The density and volume per atom of crystals of three elements

For 13 crystals of three elements, the density and volume per atom were calculated with PBE using VASP, and the results are collected in the following table.

| crystal | density (g/cm³) | volume per atom (Å³) |
|---|---|---|
| Be2CdO3 (C2/m) | 5.40 | 9.15 |
| ZrWN2 (P-6m2) | 11.15 | 11.28 |
| NbB2P3 (P6/mmm) | 4.89 | 11.74 |
| Al6CoNi5 (P4/mmm) | 5.91 | 12.04 |
| Hf2TaN4 (Cmmm) | 11.10 | 12.69 |
| Al3BN2 (C2/m) | 2.42 | 13.70 |
| TiMoSi6 (P4/mmm) | 4.58 | 14.15 |
| Be3AgS4 (Im-3m) | 3.81 | 14.35 |
| SiGe2C2 (P4/mmm) | 3.98 | 16.47 |
| Zn4S3O (C2) | 4.32 | 17.95 |
| YRuW3 (cubic perovskite) | 11.37 | 21.66 |
| HfSeS4 (P4/mmm) | 3.84 | 27.82 |
| Ag3SnSe (P6/mmm) | 5.44 | 31.82 |

Among the crystals in the table, Ag3SnSe has the largest volume per atom, at 31.82 Å³, and Be2CdO3 the smallest, at 9.15 Å³. Knowing the density of a crystal in this table does not allow a reliable guess at its volume per atom.

Density is obtained by dividing the mean atomic mass by the volume per atom. If the mass is given in u and the volume in Å³, the result is converted to g/cm³ by multiplying by 1.6605. Little separates Be3AgS4 and HfSeS4 in density (3.81 g/cm³ and 3.84 g/cm³), but their volume per atom clearly differs, at 14.35 Å³ and 27.82 Å³ respectively.